The following table gives the lattice parameter a and formation energy of 12 crystals of space group P-6m2 that contain iodine. The values are results of PBE+D3(BJ) calculations carried out in GPAW 26.7.0. The mean atomic mass is fixed by the composition and is not an outcome of the calculations.

| crystal | a (Å) | formation energy (eV/atom) | mean atomic mass (u) |
|---|---|---|---|
| NbSbAs2I2 | 3.89 | −0.1372 | 103.05 |
| BiSbAs2I2 | 4.43 | 0.1680 | 122.40 |
| SbAs2PI2 | 3.64 | 0.1368 | 92.73 |
| TaSbAs2I2 | 3.88 | −0.0878 | 117.73 |
| VSbAs2I2 | 3.78 | −0.0988 | 96.06 |
| TaBi2SbI2 | 3.59 | 0.1141 | 162.41 |
| Cu2PI | 4.06 | 0.2663 | 71.24 |
| VSbP2I2 | 3.71 | −0.1651 | 81.41 |
| TaSbP2I2 | 3.82 | −0.1958 | 103.08 |
| NbBi2SbI2 | 3.62 | 0.0437 | 147.74 |
| TaMoI2N2 | 3.22 | 0.0908 | 93.12 |
| VBi2SbI2 | 3.71 | 0.0935 | 140.74 |

No crystal in the table exceeds BiSbAs2I2 in lattice parameter a (4.43 Å), and none falls below TaMoI2N2 (3.22 Å). No clear relation between the lattice parameter a and the mean atomic mass appears in this table.